Each row is one of 7 point defects in crystals that contain thallium. The columns give the defect formation energy and density of states near the Fermi level. These are calculated values (PBEsol, Quantum ESPRESSO 7.5).

```
crystal     crystal structure                                                       defect  defect formation energy (eV)  DOS within 0.4 eV of the Fermi level (states/eV per atom)
Na6TlBi                  R-3m  Na vacancy (next to 1 Bi, 10 Na and 3 Tl), cell of 31 atoms                         0.440                                                      0.412
LaTlHg2               Heusler                          La-on-Hg antisite, cell of 32 atoms                         0.923                                                      0.523
VTlAgF6                 F-43m                                 Tl vacancy, cell of 35 atoms                         0.935                                                      0.481
TlCu2Te2               I4/mmm                          Tl-on-Te antisite, cell of 25 atoms                         1.021                                                      0.389
Li3TlTe3                Pm-3m                                 Tl vacancy, cell of 27 atoms                         1.507                                                      0.472
TlPd5As                P4/mmm           Tl-on-Pd antisite (12-fold site), cell of 28 atoms                         1.692                                                      0.299
Tl2Pt10AsP               Pmmm                            Pt interstitial, cell of 29 atoms                         2.590                                                      0.362
```

Compare the density of states near the Fermi level and defect formation energy columns. Mostly, where the density of states near the Fermi level is higher, the defect formation energy is lower. Compare the Tl vacancy in VTlAgF6 (density of states near the Fermi level 0.481 states/eV per atom, defect formation energy 0.935 eV) with the Na vacancy in Na6TlBi (density of states near the Fermi level 0.412 states/eV per atom, defect formation energy 0.440 eV). The Tl vacancy in VTlAgF6 has the higher density of states near the Fermi level, yet the higher defect formation energy. The Tl-on-Pd antisite in TlPd5As has the lowest density of states near the Fermi level of all entries. The La-on-Hg antisite in LaTlHg2 has the highest density of states near the Fermi level.

We treat neutral defects only. The energies assume exchange of atoms with the pure elements.